Calculated values: maximum gap near the Fermi level and maximum shift of a host atom of point defects in crystals that contain oxygen

The table lists maximum gap near the Fermi level and maximum shift of a host atom for 8 point defects in crystals that contain oxygen. All values were calculated with PBEsol in the unnamed plane-wave code.

| crystal | crystal structure | defect | max. gap near the Fermi level (eV) | max. shift of a host atom (Å) |
|---|---|---|---|---|
| In2Ag3BiO6 | C2/m | Bi interstitial, cell of 37 atoms | 0.868 | 1.46 |
| Hf2N2O | C2/m | Hf vacancy (next to 4 N and 3 O), cell of 29 atoms | 1.112 | 1.11 |
| HfTiPb2O6 | Pmm2 | Ti-on-Pb antisite, cell of 30 atoms | 2.024 | 0.69 |
| K3TaO8 | I-42m | O vacancy (5-fold site), cell of 23 atoms | 3.240 | 0.61 |
| HfTi3O8 | C222 | Ti vacancy (site 1 of 2), cell of 35 atoms | 2.158 | 0.58 |
| Mg2ZnO3 | P2_1/m | O vacancy (next to 3 Mg and 3 Zn), cell of 23 atoms | 2.178 | 0.33 |
| NbAlO4 | Pbcn | Nb-on-Al antisite, cell of 48 atoms | 2.256 | 0.24 |
| ScGa2InO6 | R3 | In vacancy, cell of 39 atoms | 2.859 | 0.18 |

Crystals with a larger maximum shift of a host atom mostly have a smaller maximum gap near the Fermi level. Compare the O vacancy in K3TaO8 and the O vacancy in Mg2ZnO3. The maximum shift of a host atom is larger for the O vacancy in K3TaO8 (0.61 Å) than for the O vacancy in Mg2ZnO3 (0.33 Å). The maximum gap near the Fermi level is larger for the O vacancy in K3TaO8 (3.240 eV) than for the O vacancy in Mg2ZnO3 (2.178 eV).